Each row of the table is one of 8 crystals that contain antimony. The columns give Fermi velocity and density of states at the Fermi level, calculated with r2SCAN and the program VASP 6.6.1. All crystal structures had been optimized with PBE before the calculations.

```
crystal	structure	mean Fermi velocity (×10⁵ m/s)	DOS at the Fermi level (states/eV per atom)
GeSb	rock salt	14.707	0.473
GeSb	P4/mmm	12.232	0.502
GeSb	NiAs type	8.949	0.401
AuSbS2	C2/m	7.891	0.202
ZnSiSbP	R3m	4.615	0.517
GeSb	zinc blende	4.509	1.098
CrWSb2	P-3m1	3.351	0.653
VWSb2	P-3m1	2.355	1.115
```

Compare any two crystals in the table. In most cases, the one with the higher Fermi velocity has the lower density of states at the Fermi level. An exception to the trend: GeSb (rock salt) has a higher Fermi velocity than AuSbS2 (14.707 ×10⁵ m/s against 7.891 ×10⁵ m/s), but a higher density of states at the Fermi level (0.473 states/eV per atom against 0.202 states/eV per atom). Of all the crystals, VWSb2 has the highest density of states at the Fermi level, with 1.115 states/eV per atom. At the other end stands AuSbS2, with 0.202 states/eV per atom.